## Density and lattice parameter a for a set of crystals of space group R3 that contain tellurium

For 6 crystals of space group R3 that contain tellurium, the density and lattice parameter a were calculated with LDA using SIESTA. The results are given in the table. The mean atomic mass in the table is determined by the composition alone and is not an output of the calculations.

| crystal | mean atomic mass (u) | density (g/cm³) | a (Å) |
|---|---|---|---|
| Mg6TeSe5 | 55.69 | 3.43 | 7.384 |
| Zn6TeSe5 | 76.23 | 5.47 | 6.969 |
| Cd6TeSe5 | 99.74 | 5.84 | 7.467 |
| Cr2SiGeTe6 | 97.03 | 6.13 | 6.777 |
| ZrHfTiTe6 | 120.35 | 7.37 | 6.605 |
| Hg6TeSe5 | 143.83 | 8.20 | 7.559 |

The mean atomic mass and the lattice parameter a show no systematic relation here. Along Zn6TeSe5 6.969 Å, Cd6TeSe5 7.467 Å, Hg6TeSe5 7.559 Å, where only one element changes, going down its group, the lattice parameter a increases monotonically.